# Current results on density of states near the Fermi level and formation energy for crystals that contain silicon

The table below lists the density of states near the Fermi level and formation energy I have calculated so far for 12 crystals that contain silicon, using PBEsol in Quantum ESPRESSO 7.5. I list the mean atomic mass for reference. It comes from the chemical formula, not from the calculations.

\begin{tabular}{lrrr}
\hline
crystal & DOS within 0.2 eV of the Fermi level (states/eV per atom) & formation energy (eV/atom) & mean atomic mass (u) \\
\hline
ZrTi3Si4 (Pm) & 0.301 & -0.8767 & 43.40 \\
HfTi2WSi4 (Pm) & 0.556 & -0.6460 & 71.30 \\
ZrSiGe (C2/c) & 0.320 & -0.6442 & 63.98 \\
TiSiGe (C2/c) & 0.362 & -0.5765 & 49.53 \\
HfVNiSi2 (I-4m2) & 0.948 & -0.5409 & 68.86 \\
HfTi2Ni2Si3 (Pm) & 1.008 & -0.5109 & 59.48 \\
W2MoSi6 (I4/mmm) & 0.088 & -0.4992 & 70.24 \\
NaYNi4Si2 (P-6m2) & 0.599 & -0.4601 & 50.35 \\
Cr3Mo3Si2 (R32) & 0.640 & -0.3347 & 62.50 \\
NiAu2PdSi4 (Pm) & 0.373 & -0.2297 & 83.92 \\
HfSi2Ge2C (Imm2) & 0.362 & 0.1188 & 65.32 \\
NbSi2Ge2C (P3m1) & 0.394 & 0.2143 & 51.06 \\
\hline
\end{tabular}

The density of states near the Fermi level ranges from 0.088 states/eV per atom for W2MoSi6 to 1.008 states/eV per atom for HfTi2Ni2Si3. The values of formation energy do not follow the density of states near the Fermi level in any obvious way. The mean density of states near the Fermi level differs between the two groups, at 0.732 states/eV per atom for the 4 crystals that contain nickel and 0.378 states/eV per atom for all others.

Some of these crystals exist only on paper, and calculations of this kind cannot show whether each of them can be made.